## Calculated elastic constant C44, elastic constant C11 and maximum zone-centre phonon frequency without LO shift of crystals of space group R3

The table below lists the elastic constant C44, elastic constant C11 and maximum zone-centre phonon frequency without LO shift of 10 crystals of space group R3, all calculated with PBE in VASP.

```
crystal    C44 (GPa)  C11 (GPa)  max. phonon at Γ, no LO shift (cm⁻¹)
AlGa3O6        81.05        373                                663.99
Zn2GeSnO6      74.02        321                                662.04
Lu2AlGaO6      75.51        320                                658.57
LuSc2AlO6      83.36        313                                631.83
Sc2GaInO6      67.81        288                                615.57
Sc2AlBiO6      65.17        275                                630.19
ScIn3O6        61.07        265                                583.36
ScGa2BiO6      52.09        258                                615.71
ZnCdSn2O6      20.42        248                                579.54
NaLiBi2O6      68.47        154                                581.65
```

- The maximum zone-centre phonon frequency without LO shift and the elastic constant C11 broadly rise together. Where the maximum zone-centre phonon frequency without LO shift is higher, the elastic constant C11 is usually higher too.
- The trend does not hold for every pair. For Sc2AlBiO6 the maximum zone-centre phonon frequency without LO shift is 630.19 cm⁻¹, higher than the 615.57 cm⁻¹ of Sc2GaInO6, but the elastic constant C11 of Sc2AlBiO6 is 275 GPa, which is lower than the 288 GPa found for Sc2GaInO6.
- Among all entries, the highest maximum zone-centre phonon frequency without LO shift is found for AlGa3O6 and the lowest maximum zone-centre phonon frequency without LO shift for ZnCdSn2O6, with values of 663.99 cm⁻¹ and 579.54 cm⁻¹ respectively.